Effective hole mass and effective electron mass of crystals of space group C2

We calculated the effective hole mass and effective electron mass of 9 crystals of space group C2 with r2SCAN. The runs were done in VASP 6.6.1. The table shows the results. The calculations do not give the mean atomic mass. The formula does.

```json
[
  {"crystal": "WSnO5", "hole mass (mₑ)": 3.119, "mean atomic mass (u)": 54.6, "electron mass (mₑ)": 1.3},
  {"crystal": "Ge3SnO7", "hole mass (mₑ)": 1.890, "mean atomic mass (u)": 40.8, "electron mass (mₑ)": 0.9},
  {"crystal": "Si6GeSnO16", "hole mass (mₑ)": 3.374, "mean atomic mass (u)": 25.7, "electron mass (mₑ)": 0.8},
  {"crystal": "Hf3Ge3N8", "hole mass (mₑ)": 0.968, "mean atomic mass (u)": 61.8, "electron mass (mₑ)": 0.7},
  {"crystal": "Al4N3F3", "hole mass (mₑ)": 2.024, "mean atomic mass (u)": 20.7, "electron mass (mₑ)": 0.4},
  {"crystal": "Al2GaIn5Te8", "hole mass (mₑ)": 0.289, "mean atomic mass (u)": 107.4, "electron mass (mₑ)": 0.3},
  {"crystal": "SiGe7Sn2C10", "hole mass (mₑ)": 0.362, "mean atomic mass (u)": 44.7, "electron mass (mₑ)": 0.3},
  {"crystal": "Cd4Sb6ICl", "hole mass (mₑ)": 0.572, "mean atomic mass (u)": 111.9, "electron mass (mₑ)": 0.3},
  {"crystal": "GaIn3Hg2Se8", "hole mass (mₑ)": 0.279, "mean atomic mass (u)": 103.4, "electron mass (mₑ)": 0.1}
]
```

The effective electron mass ranges from 0.1 mₑ for GaIn3Hg2Se8 to 1.3 mₑ for WSnO5. Crystals with a larger effective electron mass mostly have a larger effective hole mass. WSnO5 is an exception. Its effective electron mass is larger than that of Si6GeSnO16 (1.3 mₑ against 0.8 mₑ). But its effective hole mass is smaller: 3.119 mₑ against 3.374 mₑ. Among the crystals, 3 contain oxygen. On average, their effective electron mass is 1.0 mₑ. The remaining crystals average 0.3 mₑ.